## Values of minimum optical phonon frequency and maximum zone-centre phonon frequency without LO shift calculated for crystals that contain oxygen

Calculations with PET-OMat-S, carried out in UPET, provided the minimum optical phonon frequency and maximum zone-centre phonon frequency without LO shift of the 16 crystals that contain oxygen given in the table.

| crystal | structure | min. optical phonon at Γ (cm⁻¹) | max. phonon at Γ, no LO shift (cm⁻¹) |
|---|---|---|---|
| PbAs2O6 | P-31m | 79 | 696.5 |
| Li2MnAlO4 | Pmn2_1 | 149 | 740.8 |
| Ba2TiMnO6 | P4/mmm | −237 | 571.1 |
| NbVAg2O6 | R3 | 68 | 822.5 |
| Mg2CdCuO4 | Pm | 73 | 580.0 |
| HfTiV2O8 | P2 | −510 | 758.2 |
| RbYMo2O6 | P4/mmm | −119 | 729.5 |
| PtSO | P4/nmm | −335 | 388.9 |
| LuMnCoO4 | R3m | 90 | 663.6 |
| Ru2O3 | R-3c | 183 | 545.2 |
| Li4TaRh3O8 | R-3m | −158 | 563.2 |
| BaReO3 | P6_3/mmc | −172 | 624.5 |
| ScFe2BiO6 | R3 | 121 | 608.4 |
| Ba2CuB6O12 | R-3 | −125 | 1477.7 |
| MgSc4NiO8 | F-43m | 117 | 604.8 |
| MnIn2O4 | spinel | 80 | 552.0 |

No clear relation between the minimum optical phonon frequency and the maximum zone-centre phonon frequency without LO shift is apparent in this table. A mean maximum zone-centre phonon frequency without LO shift of 891.1 cm⁻¹ is obtained for the 3 crystals that contain barium, compared with 634.9 cm⁻¹ for the rest. The maximum zone-centre phonon frequency without LO shift is highest for Ba2CuB6O12 (1477.7 cm⁻¹) and lowest for PtSO (388.9 cm⁻¹). By convention, imaginary phonon frequencies are reported as negative values in the table. Any such value indicates that the structure is unstable in the form considered. From calculations of this kind it is not apparent whether all of these crystals can be made. Some of them exist only on paper.